## Calculated density of states near the Fermi level and substitution energy for point defects in crystals that contain calcium

We start from a table of 12 point defects in crystals that contain calcium. The columns give the density of states near the Fermi level and substitution energy, which were obtained from r2SCAN calculations run in the unnamed code.

```
crystal     crystal structure                      defect  DOS within 0.4 eV of the Fermi level (states/eV per atom)  substitution energy (eV)
CaCu2O3                  Pmmn  Sb-doped, cell of 48 atoms                                                      0.297                     −0.13
CaNbPd6                P4/mmm  Mg-doped, cell of 32 atoms                                                      0.401                      0.16
CaPd5                  P6/mmm  Au-doped, cell of 36 atoms                                                      0.766                     −0.26
CaNiGe                 P4/nmm  Ga-doped, cell of 24 atoms                                                      0.712                      0.34
CaPd5Se                P4/mmm  Al-doped, cell of 28 atoms                                                      0.369                     −0.17
SrCa2Cu3O6               Cmmm   N-doped, cell of 24 atoms                                                      0.284                      4.63
CaCuO2                 P4/mmm  In-doped, cell of 32 atoms                                                      0.150                     −0.38
CaRuO3                 P6_322  Na-doped, cell of 30 atoms                                                      0.554                      3.51
Ca5Si3                 I4/mcm  Ni-doped, cell of 32 atoms                                                      0.414                      2.29
CaAl2Ni3               P6/mmm  Sr-doped, cell of 36 atoms                                                      0.421                      0.55
CaZn2Sb2                P-3m1  Al-doped, cell of 30 atoms                                                      0.123                      0.59
CaIrO3                   Cmcm   N-doped, cell of 30 atoms                                                      0.299                      2.99
```

The substitution energy and the density of states near the Fermi level do not seem to follow each other here in any clear way. If we pick out the 3 crystals that contain palladium, their mean substitution energy is −0.09 eV, compared with 1.60 eV for the remaining ones. The substitution energy ranges from −0.38 eV for In-doped CaCuO2 up to 4.63 eV for N-doped SrCa2Cu3O6. The defects are neutral, and their energies are for atoms exchanged with the pure elements.